Table of density and volume per atom for crystals of space group R-3m

We calculated the density and volume per atom of 7 crystals of space group R-3m with PBE, using VASP 6.6.1. The table collects the results. Mean atomic mass comes straight from the formula, not from the calculations.

```
crystal    mean atomic mass (u)  density (g/cm³)  volume per atom (Å³)
Tl2Ru                     169.9            12.53                  22.5
Li3Pt3Sb2                 106.2             4.59                  38.4
GaAlN2                     31.2             5.70                   9.1
ScB2N3                     18.1             2.33                  12.9
Ti3W2                     102.3            10.40                  16.3
Hf2Si3N                    75.9             8.50                  14.8
SnO2                       50.2             5.76                  14.5
```

The volume per atom ranges from 9.1 Å³ for GaAlN2 up to 38.4 Å³ for Li3Pt3Sb2. Crystals with a higher mean atomic mass mostly have a larger volume per atom too. Li3Pt3Sb2 and Tl2Ru are one counterexample. The mean atomic mass of Tl2Ru (169.9 u) is higher than that of Li3Pt3Sb2 (106.2 u), but the volume per atom of Tl2Ru (22.5 Å³) is smaller than that of Li3Pt3Sb2 (38.4 Å³). Mean volume per atom: 12.3 Å³ for the 3 crystals that contain nitrogen, 22.9 Å³ for all others. PBE usually gives volumes slightly larger than measured, and so densities slightly too low.